### Calculated density of states near the Fermi level and Fermi velocity for crystals that contain vanadium

I ran PBE calculations in ABINIT 10.8.3 for 16 crystals that contain vanadium. The table gives their density of states near the Fermi level and Fermi velocity. Before these calculations, the structures were relaxed with PBEsol. The mean atomic mass column comes straight from the formula, not from any calculation.

| crystal | structure | mean atomic mass (u) | DOS within 0.2 eV of the Fermi level (states/eV per atom) | mean Fermi velocity (×10⁵ m/s) |
|---|---|---|---|---|
| TiVB2 | P4/mmm | 30.1 | 0.379 | 5.922 |
| TaVSi2 | Immm | 72.0 | 0.579 | 5.515 |
| NbVC2 | R-3m | 42.0 | 0.433 | 4.827 |
| NbVN2 | P4/mmm | 43.0 | 0.715 | 4.796 |
| TaVH | Cm | 77.6 | 0.623 | 4.444 |
| V2CO | R-3m | 32.5 | 0.530 | 4.002 |
| HfVN2 | P4/mmm | 64.4 | 0.660 | 3.765 |
| TiVSi2 | P4/mmm | 38.7 | 0.750 | 2.829 |
| TiVGe2 | P4/mmm | 61.0 | 0.846 | 2.472 |
| CsVO2 | P4/mmm | 54.0 | 0.875 | 2.350 |
| VSiC2 | P3m1 | 25.8 | 0.560 | 2.326 |
| VRuSi | half-Heusler | 60.0 | 1.483 | 2.318 |
| TiVCN | P3m1 | 31.2 | 0.960 | 1.987 |
| KVO2 | P4/mmm | 30.5 | 0.584 | 1.960 |
| VPtSi | half-Heusler | 91.4 | 0.785 | 1.686 |
| VNiSi | half-Heusler | 45.9 | 1.318 | 1.433 |

TiVB2 has the highest Fermi velocity in the table, at 5.922 ×10⁵ m/s. VNiSi has the lowest, at 1.433 ×10⁵ m/s. Fermi velocity and density of states near the Fermi level mostly move in opposite directions. Where the Fermi velocity is higher, the density of states near the Fermi level is usually lower. NbVN2 is one case that doesn't fit. Its Fermi velocity of 4.796 ×10⁵ m/s is higher than the 2.326 ×10⁵ m/s of VSiC2. Its density of states near the Fermi level of 0.715 states/eV per atom is higher than the 0.560 states/eV per atom of VSiC2.